Listed are 19 crystals of two elements together with their density and volume per atom. The numbers come from calculations with MS2, run in VASP 6.6.1. Unlike the other columns, the mean atomic mass comes from the formula alone and needs no calculation.

```
crystal    structure  density (g/cm³)  mean atomic mass (u)  volume per atom (Å³)
WC           WC type             15.7                    98                 10.38
SnO2        fluorite              7.7                    50                 10.81
CuO         wurtzite              6.0                    40                 11.04
BP       zinc blende              3.0                    21                 11.55
MnZn         WC type              8.2                    60                 12.20
CuPd            R-3m             10.8                    85                 13.05
Mn3Sb     Cu3Au type              8.9                    72                 13.34
BAs      zinc blende              5.2                    43                 13.63
InPd       CsCl type             10.7                   111                 17.14
ZnS         wurtzite              4.1                    49                 19.56
InP        rock salt              5.9                    73                 20.45
TaS2       CdI2 type              6.6                    82                 20.46
PtTe       NiAs type             12.6                   161                 21.18
MoSe2       P6_3/mmc              6.5                    85                 21.62
GaAs        wurtzite              5.3                    72                 22.62
PbSe       CsCl type              9.2                   143                 25.69
InTe       rock salt              6.9                   121                 29.22
KCl        rock salt              2.0                    37                 31.15
CdTe     zinc blende              5.8                   120                 34.56
```

The density spans a range from 2.0 g/cm³ for KCl up to 15.7 g/cm³ for WC, which mark the lowest and highest values in the set. There is a general tendency for a higher density to go with a higher mean atomic mass. Do not expect it to hold for every pair. Compare Mn3Sb with CdTe. The density is 8.9 g/cm³ for Mn3Sb and 5.8 g/cm³ for CdTe, so Mn3Sb has the higher density. Even so, its mean atomic mass is lower: 72 u against 120 u. For CdTe against Mn3Sb, the heavier atoms are outweighed by the larger volume per atom: 34.56 Å³ for CdTe and 13.34 Å³ for Mn3Sb. Since density is mean atomic mass divided by volume per atom, CdTe is the less dense crystal. There is also an exception in CuPd relative to InTe. Its density of 10.8 g/cm³ is higher than the 6.9 g/cm³ of InTe, but its mean atomic mass of 85 u is lower than InTe's 121 u. Why is InTe less dense than CuPd despite its heavier atoms? Its atoms occupy more space, 29.22 Å³ compared with 13.05 Å³, and density is just mean atomic mass over volume per atom.